**Calculated volume per atom, formation energy and density for crystals that contain strontium**

This memo covers 15 crystals that contain strontium. For each, volume per atom, formation energy and density were calculated with MACE-MPA-0, using MACE 0.3.16.

\begin{tabular}{lrrr}
\hline
crystal & volume per atom (Å³) & formation energy (eV/atom) & density (g/cm³) \\
\hline
SrCuN (P6\_3/mmc) & 15.48 & -0.0798 & 5.9 \\
SrZn2Si2 (Imm2) & 19.72 & -0.2351 & 4.6 \\
SrMn2P2 (P-3m1) & 18.30 & -0.6661 & 4.7 \\
SrZn2As2 (P-3m1) & 23.04 & -0.6713 & 5.3 \\
Sr3Sb4 (Fdd2) & 35.09 & -0.8099 & 5.1 \\
BaSrAg4O4 (C2) & 19.27 & -1.2404 & 6.2 \\
SrCaTe2 (R-3m) & 35.33 & -1.7213 & 4.5 \\
SrPbO3 (I4/mcm) & 15.30 & -1.8589 & 7.4 \\
SrZnO2 (P4/mmm) & 14.23 & -1.8999 & 5.4 \\
Sr3Sn2O7 (Cmcm) & 14.67 & -2.4739 & 5.8 \\
Sr2TaInO6 (P2\_1/c) & 13.87 & -2.8507 & 6.8 \\
Sr3La3Ga2O10 (Fmm2) & 14.86 & -2.8512 & 6.1 \\
BaSr2Nb3O9 (P-3m1) & 13.81 & -2.9117 & 5.9 \\
SrTiO3 (I4/m) & 14.73 & -3.1571 & 4.1 \\
Sr2ZrTiO6 (Amm2) & 13.59 & -3.3066 & 5.0 \\
\hline
\end{tabular}

SrCuN has the highest formation energy in the table, at −0.0798 eV/atom. Sr2ZrTiO6 has the lowest, at −3.3066 eV/atom. In most cases, a higher formation energy goes with a larger volume per atom. The trend fails for SrCuN and SrCaTe2. Of the two, SrCuN has the higher formation energy, at −0.0798 eV/atom against −1.7213 eV/atom. Yet its volume per atom of 15.48 Å³ is smaller than the 35.33 Å³ of SrCaTe2. Grouped by whether they contain oxygen: mean formation energy is −2.5056 eV/atom for the 9 that do and −0.6973 eV/atom for those that do not.